## Computed density of states near the Fermi level, surface energy and work function of films with (111) faces

Listed are 15 films with (111) faces with their density of states near the Fermi level, surface energy and work function, all calculated with PBE as implemented in the unnamed plane-wave code.

| crystal | crystal structure | film | DOS within 0.2 eV of the Fermi level (states/eV per atom) | surface energy (J/m²) | work function (eV) |
|---|---|---|---|---|---|
| CoSi2(111) | fluorite | 6.2 Å | 0.59 | 1.390 | 5.11 |
| TiH2(111) | fluorite | 15.3 Å | 0.69 | 1.290 | 4.14 |
| Ti3Au(111) | Cu3Au type | 11.6 Å | 1.65 | 1.785 | 4.23 |
| PdSe2(111) | Pa-3 | 11.0 Å | 0.70 | 0.590 | 5.40 |
| Fe3Ge(111) | Cu3Au type | 4.2 Å | 1.10 | 1.564 | 4.66 |
| W(111) | bcc | 13.8 Å | 0.53 | 3.547 | 4.21 |
| MnPt3(111) | Cu3Au type | 9.1 Å | 0.99 | 1.644 | 5.18 |
| InAg3(111) | Cu3Au type | 12.2 Å | 0.37 | 0.567 | 4.34 |
| Tl2WCl6(111) | Fm-3m | 17.4 Å | 1.25 | 0.038 | 4.47 |
| VPt3(111) | Cu3Au type | 13.6 Å | 1.19 | 1.697 | 5.23 |
| La3In(111) | Cu3Au type | 11.7 Å | 1.37 | 0.742 | 3.05 |
| Ag(111) | fcc | 12.0 Å | 0.29 | 0.742 | 4.43 |
| Ta(111) | bcc | 16.3 Å | 1.26 | 2.740 | 3.86 |
| Cs2MoCl6(111) | Fm-3m | 6.1 Å | 0.80 | 0.059 | 4.98 |
| LiAl3(111) | Cu3Au type | 11.6 Å | 0.42 | 0.788 | 3.98 |

In this set, densities of states near the Fermi level and surface energies vary without any clear connection.